The table lists the mean nearest-neighbour distance and density of 10 crystals of four elements, calculated with SevenNet-l3i5 in SevenNet 0.13.0. Unlike the other quantities, the mean atomic mass is obtained from the formula rather than from the calculations.

```
crystal     structure  mean atomic mass (u)  mean nearest-neighbour distance (Å)  density (g/cm³)
LiTaGeO5         C2/c                    43                                1.846              5.4
HfTiNb2O8        Cmm2                    45                                2.039              6.2
TaAlGe2O6       Fm-3m                    45                                2.057              6.5
Lu3GaInN5         R3m                    78                                2.314             10.3
ZnCuSeS          P3m1                    60                                2.318              4.9
TiCoRuSi6        Imm2                    42                                2.381              4.8
Zn4TeSeS2          Cm                    67                                2.428              4.7
GaInCu2Se4        I-4                    78                                2.466              5.4
MgZnCd2Te4       P3m1                   103                                2.789              5.0
Ca2MgGe2Pb      P-4m2                    76                                2.977              4.6
```

The density ranges from 4.6 g/cm³ for Ca2MgGe2Pb to 10.3 g/cm³ for Lu3GaInN5. A higher density generally goes with a smaller mean nearest-neighbour distance in this set. Comparing Lu3GaInN5 with LiTaGeO5 gives a counterexample. The density of Lu3GaInN5 (10.3 g/cm³) exceeds that of LiTaGeO5 (5.4 g/cm³), while the mean nearest-neighbour distance of Lu3GaInN5 (2.314 Å) is larger than that of LiTaGeO5 (1.846 Å).